Distance to the site's neighbours and change in volume per atom: calculated values for nitrogen-doped crystals that contain oxygen

This table gives calculated values of the distance to the site's neighbours and change in volume per atom for 12 nitrogen-doped crystals that contain oxygen, obtained with MACE-MPA-0 in MACE 0.3.16.

| crystal | crystal structure | defect | mean distance to neighbours (Å) | change in volume (%) |
|---|---|---|---|---|
| K2TaNbO6 | Amm2 | N-doped, cell of 30 atoms | 2.02 | 2.177 |
| Bi2SeO2 | I4/mmm | N-doped, cell of 25 atoms | 2.29 | 1.949 |
| Ag5Pb2O6 | P-31m | N-doped, cell of 26 atoms | 2.19 | -0.509 |
| LaScTa2O8 | Cm | N-doped, cell of 24 atoms | 1.96 | 0.694 |
| ZnCdO2 | R3m | N-doped, cell of 28 atoms | 2.09 | -0.136 |
| GeSnO4 | Cmmm | N-doped, cell of 24 atoms | 1.97 | 0.375 |
| Ba3ZrSn2O9 | P4/mmm | N-doped, cell of 30 atoms | 2.10 | 0.332 |
| Nb2Cu3O8 | P-1 | N-doped, cell of 26 atoms | 2.00 | -0.939 |
| BaZrO3 | I4/mcm | N-doped, cell of 30 atoms | 2.11 | 0.402 |
| Zn4SiSnO8 | F-43m | N-doped, cell of 56 atoms | 1.73 | -0.271 |
| Al2O3 | C2/m | N-doped, cell of 30 atoms | 1.83 | 0.695 |
| NbFeO4 | Cmmm | N-doped, +2% biaxial strain in the (001) plane, cell of 24 atoms | 1.97 | 0.104 |

In this set of crystals, change in volume per atom and distance to the site's neighbours appear to be unrelated. Of the crystals listed, N-doped Bi2SeO2 has the largest distance to the site's neighbours, 2.29 Å, and N-doped Zn4SiSnO8 has the smallest, 1.73 Å.